**Band gaps for a set of crystals that contain potassium**

For this part of the work we calculated the band gaps of 8 crystals that contain potassium, using r2SCAN as implemented in GPAW, and the results are collected in the table below. Before these calculations, the crystal structures had been relaxed with PBEsol. Unlike the other columns, the mean atomic mass was not calculated but taken from the formula of each crystal.

| crystal | structure | band gap (eV) | mean atomic mass (u) |
|---|---|---|---|
| KInP2Te7 | C2 | 0.000 | 100.82 |
| Cs2KTeH | P4/mmm | 2.014 | 86.71 |
| KBaNbPbO6 | F-43m | 1.907 | 57.25 |
| K3TeH | Pm-3m | 3.556 | 49.18 |
| KAgO2 | P2_1/c | 0.866 | 44.74 |
| KYF4 | R-3m | 8.036 | 34.00 |
| K2MnF4 | I4/mmm | 2.879 | 29.88 |
| KMgF3 | cubic perovskite | 8.286 | 24.08 |

There is a general tendency for the mean atomic mass to be lower where the band gap is larger, even if not every crystal follows it. This tendency does not hold everywhere. Cs2KTeH has a larger band gap than KAgO2 (2.014 eV against 0.866 eV), yet its mean atomic mass of 86.71 u is higher than the 44.74 u of KAgO2.